Here are 17 crystals that contain oxygen with their volume per atom, effective electron mass, density and band gap, all calculated with PBE in GPAW 26.7.0.

```json
[
  {"crystal": "Zn3SO2 (Imm2)", "volume per atom (Å³)": 14.541, "electron mass (mₑ)": 0.1, "density (g/cm³)": 4.952, "band gap (eV)": 0.481},
  {"crystal": "Sr2TiPbO6 (P4/mmm)", "volume per atom (Å³)": 13.925, "electron mass (mₑ)": 0.2, "density (g/cm³)": 6.276, "band gap (eV)": 0.261},
  {"crystal": "Mg2Zn3CdO6 (C2)", "volume per atom (Å³)": 12.926, "electron mass (mₑ)": 0.2, "density (g/cm³)": 4.851, "band gap (eV)": 1.133},
  {"crystal": "Mg2HfTiO6 (P4/mmm)", "volume per atom (Å³)": 12.605, "electron mass (mₑ)": 0.3, "density (g/cm³)": 4.887, "band gap (eV)": 0.630},
  {"crystal": "MgZnSiGeO6 (R3)", "volume per atom (Å³)": 9.751, "electron mass (mₑ)": 0.3, "density (g/cm³)": 4.877, "band gap (eV)": 3.444},
  {"crystal": "KNa3O2 (Pn-3m)", "volume per atom (Å³)": 16.907, "electron mass (mₑ)": 0.3, "density (g/cm³)": 2.293, "band gap (eV)": 1.507},
  {"crystal": "KBiO2 (R-3m)", "volume per atom (Å³)": 17.954, "electron mass (mₑ)": 0.4, "density (g/cm³)": 6.476, "band gap (eV)": 0.896},
  {"crystal": "Lu3InO6 (Pm)", "volume per atom (Å³)": 14.346, "electron mass (mₑ)": 0.4, "density (g/cm³)": 8.516, "band gap (eV)": 2.075},
  {"crystal": "Ca2TaAlO6 (P4/mmm)", "volume per atom (Å³)": 11.913, "electron mass (mₑ)": 0.4, "density (g/cm³)": 5.354, "band gap (eV)": 1.736},
  {"crystal": "SiGe3C2S2O2 (P1)", "volume per atom (Å³)": 17.694, "electron mass (mₑ)": 0.4, "density (g/cm³)": 3.436, "band gap (eV)": 1.781},
  {"crystal": "BaSrHf2O6 (P4/mmm)", "volume per atom (Å³)": 14.656, "electron mass (mₑ)": 0.5, "density (g/cm³)": 7.681, "band gap (eV)": 3.626},
  {"crystal": "BaSrTi2O6 (Pmm2)", "volume per atom (Å³)": 12.858, "electron mass (mₑ)": 0.6, "density (g/cm³)": 5.381, "band gap (eV)": 1.850},
  {"crystal": "Ge2O3 (P2_1/c)", "volume per atom (Å³)": 11.372, "electron mass (mₑ)": 0.9, "density (g/cm³)": 5.644, "band gap (eV)": 1.804},
  {"crystal": "Ba2WTeO8 (I-4)", "volume per atom (Å³)": 17.562, "electron mass (mₑ)": 1.0, "density (g/cm³)": 5.627, "band gap (eV)": 3.095},
  {"crystal": "Y2TaNbO8 (Immm)", "volume per atom (Å³)": 13.443, "electron mass (mₑ)": 1.1, "density (g/cm³)": 5.967, "band gap (eV)": 2.337},
  {"crystal": "Zr3GeO8 (I-42m)", "volume per atom (Å³)": 11.169, "electron mass (mₑ)": 1.2, "density (g/cm³)": 5.876, "band gap (eV)": 4.048},
  {"crystal": "LaScSi2O7 (C2)", "volume per atom (Å³)": 13.130, "electron mass (mₑ)": 2.5, "density (g/cm³)": 4.047, "band gap (eV)": 4.584}
]
```

Between the volume per atom and the band gap, this table shows no clear relation. The volume per atom hardly separates Ge2O3 (11.372 Å³) from Zr3GeO8 (11.169 Å³), while the band gap does: 1.804 eV for Ge2O3, 4.048 eV for Zr3GeO8. Of the crystals in the table, 3 contain magnesium. Their mean volume per atom is 11.761 Å³, against 14.391 Å³ for the others. Of all the crystals here, KBiO2 comes out with the largest volume per atom (17.954 Å³), while MgZnSiGeO6 has the smallest (9.751 Å³).

The volumes here come from PBE, which usually overestimates them slightly, so the densities run slightly low.